Calculations with MACE-MPA-0, run in MACE 0.3.16, provide the mean nearest-neighbour distance, elastic constant C13 and elastic constant C33 of the 11 crystals of space group R-3m in the table below.

| crystal | mean nearest-neighbour distance (Å) | C13 (GPa) | C33 (GPa) |
|---|---|---|---|
| Y2ScGaN4 | 2.30 | 89.34 | 354.51 |
| Ni4CuAgSn2 | 2.57 | 88.57 | 229.04 |
| AlInCu2O4 | 1.92 | 87.14 | 379.69 |
| Y2ScAlN4 | 2.27 | 84.41 | 413.22 |
| Y2ScInN4 | 2.37 | 79.75 | 331.96 |
| Sc2AsO | 2.45 | 79.11 | 155.65 |
| Ba3Ta2O8 | 2.05 | 56.53 | 163.35 |
| Cd2SeS | 2.80 | 46.11 | 100.24 |
| MgGa2Sb2 | 2.72 | 29.01 | 61.01 |
| CaLa2HfZn4 | 3.02 | 28.35 | 91.68 |
| Li4ZnP2 | 2.42 | 10.20 | 95.92 |

Crystals with a higher elastic constant C13 mostly have a higher elastic constant C33 as well. Compare Y2ScGaN4 with Y2ScAlN4: the elastic constant C13 is 89.34 GPa for Y2ScGaN4 and 84.41 GPa for Y2ScAlN4, while the elastic constant C33 is 354.51 GPa and 413.22 GPa. So the crystal with the higher elastic constant C13 here has the lower elastic constant C33. Of all entries, Y2ScAlN4 has the highest elastic constant C33, at 413.22 GPa, and MgGa2Sb2 the lowest elastic constant C33, at 61.01 GPa. Ni4CuAgSn2 and AlInCu2O4 have nearly the same elastic constant C13 (88.57 GPa and 87.14 GPa) but clearly different elastic constants C33 (229.04 GPa and 379.69 GPa). The series Y2ScAlN4 413.22 GPa, Y2ScGaN4 354.51 GPa, Y2ScInN4 331.96 GPa replaces one element by heavier members of its group, and the elastic constant C33 falls at every step.